Using the unnamed code at the PBEsol level, we calculated the density of states near the Fermi level and volume per atom of 11 crystals of space group R3m that contain carbon. The results are tabulated below. The calculations do not produce the mean atomic mass, which is determined by the formula of each crystal.

```
crystal     DOS within 0.2 eV of the Fermi level (states/eV per atom)  volume per atom (Å³)  mean atomic mass (u)
Si7C                                                            0.089                17.519                  26.1
Hf2TaNb2C5                                                      0.295                11.442                  78.4
TiNbMoC2                                                        0.355                11.906                  52.1
Sc2Al2SnC2                                                      0.434                17.107                  40.9
TaC                                                             0.455                13.723                  96.5
ZnAl3C3                                                         0.461                11.656                  26.1
VWPC                                                            0.507                11.824                  69.4
Sc2Al2GeC2                                                      0.531                16.233                  34.4
Sc2Al2SiC2                                                      0.548                15.985                  28.0
VMoC2                                                           0.663                11.809                  42.7
ZrNbC                                                           0.670                15.189                  65.4
```

The density of states near the Fermi level ranges from 0.089 states/eV per atom for Si7C to 0.670 states/eV per atom for ZrNbC. In this table, the volume per atom and the density of states near the Fermi level show no clear relationship. A near-identical volume per atom, 11.906 Å³ for TiNbMoC2 and 11.809 Å³ for VMoC2, does not bring a similar density of states near the Fermi level. The values are 0.355 states/eV per atom and 0.663 states/eV per atom.